**Table of net spin moments per atom for crystals that contain manganese**

The following table contains calculated net spin moments per atom for 11 crystals that contain manganese. The calculations were done with PBE in FLEUR MaX-R8.1. The crystal structures had been relaxed with PBEsol before these calculations. Note on the mean atomic mass: it follows from the formula and does not depend on the calculations.

```
crystal            net moment per atom (μB)  mean atomic mass (u)
MnZn3 (P4/mmm)                          0.0                  62.8
MnNiO3 (R-3)                            0.2                  32.3
MnSi (P2_13)                            0.5                  41.5
Mn2Ni9Pt (Cmmm)                         0.9                  69.4
Mn2InSb (P-6m2)                         1.1                  86.6
MnNiF4 (Cmmm)                           1.2                  31.6
Mn2Ni5Pt (Cmmm)                         1.2                  74.8
MnFe2Ni9 (Cmmm)                         1.2                  57.9
Mn2Fe5Co (Amm2)                         1.9                  56.0
MnFe3Co2 (P4/mmm)                       2.0                  56.7
Mn2CoAu (P4/mmm)                        2.2                  91.4
```

For these crystals, knowing the mean atomic mass says little about the net spin moment per atom.